The table lists the electron–phonon coupling constant and lattice parameter b of 8 crystals of space group P2. All values come from calculations with PBEsol in the unnamed plane-wave code.

| crystal | electron–phonon coupling λ | b (Å) |
|---|---|---|
| TiVWSi6 | 0.37 | 6.4046 |
| ZrTaMoSi6 | 0.36 | 6.5811 |
| TiNbWSi6 | 0.36 | 6.4926 |
| ZrTiTaSi6 | 0.25 | 6.6567 |
| ZrTaNbSi6 | 0.24 | 6.6583 |
| ZrTiWSi6 | 0.23 | 6.5737 |
| ZrTaVSi6 | 0.23 | 6.5687 |
| HfTiWSi6 | 0.22 | 6.5539 |

Of all entries, TiVWSi6 has the largest electron–phonon coupling constant (0.37) and HfTiWSi6 the smallest electron–phonon coupling constant (0.22). In these crystals, the lattice parameter b does not follow the electron–phonon coupling constant in any clear way.